Computed formation energy and band gap for crystals that contain indium

We calculate formation energy and band gap for 7 crystals that contain indium with PW91, running SIESTA, and list the results below. The column of mean atomic mass comes from the chemical formula alone. PW91 usually gives band gaps smaller than those measured.

| crystal | mean atomic mass (u) | formation energy (eV/atom) | band gap (eV) |
|---|---|---|---|
| In2Si2O7 (C2/m) | 36 | −2.34 | 2.536 |
| Ga3In2As5 (R3m) | 81 | −0.30 | 0.000 |
| Ga3In2P5 (R3m) | 59 | −0.32 | 0.601 |
| InCu2 (P6_3/mmc) | 81 | 0.11 | 0.000 |
| Ga3In2N5 (R3m) | 51 | −0.33 | 0.145 |
| InBP2 (R3m) | 47 | 0.11 | 0.000 |
| Sc2InN3 (I4/mmm) | 41 | −1.43 | 0.556 |

Replacing one element by the next heavier member of its group changes the band gap without a consistent direction: Ga3In2N5 0.145 eV, Ga3In2P5 0.601 eV, Ga3In2As5 0.000 eV. We see a general tendency for a larger band gap to go with a lower formation energy. Ga3In2P5 and Ga3In2N5 do not fit the tendency. With the larger band gap (0.601 eV against 0.145 eV), Ga3In2P5 still has the higher formation energy (−0.32 eV/atom against −0.33 eV/atom).